## Crystals of space group P3m1: elastic constant C13 and volume per atom

Here are 9 crystals of space group P3m1 with their elastic constant C13 and volume per atom. The values were calculated with PBEsol, using VASP. Unlike the other columns, the mean atomic mass is simply worked out from the formula and is not a computed result.

```
crystal    C13 (GPa)  volume per atom (Å³)  mean atomic mass (u)
HfNbV2N4       173.7                 9.639                  53.7
CdGeN2          88.0                13.447                  53.3
MgGeSnS3        51.5                20.256                  52.0
CdSnPbSe3       47.4                25.678                 112.5
Cu2BrCl         45.8                20.169                  60.6
Pt2Te2SeS       44.6                20.990                 126.1
Mg2HgAs2        35.6                21.470                  79.8
Zn2TeSe         32.4                25.159                  84.3
HgSnS2           4.4                26.419                  95.9
```

There is a tendency for a larger volume per atom to go with a lower elastic constant C13. It is a tendency, not a strict rule. The tendency does not hold for CdSnPbSe3 and Pt2Te2SeS. Although CdSnPbSe3 has a larger volume per atom (25.678 Å³ against 20.990 Å³), its elastic constant C13 (47.4 GPa) is higher than that of Pt2Te2SeS (44.6 GPa).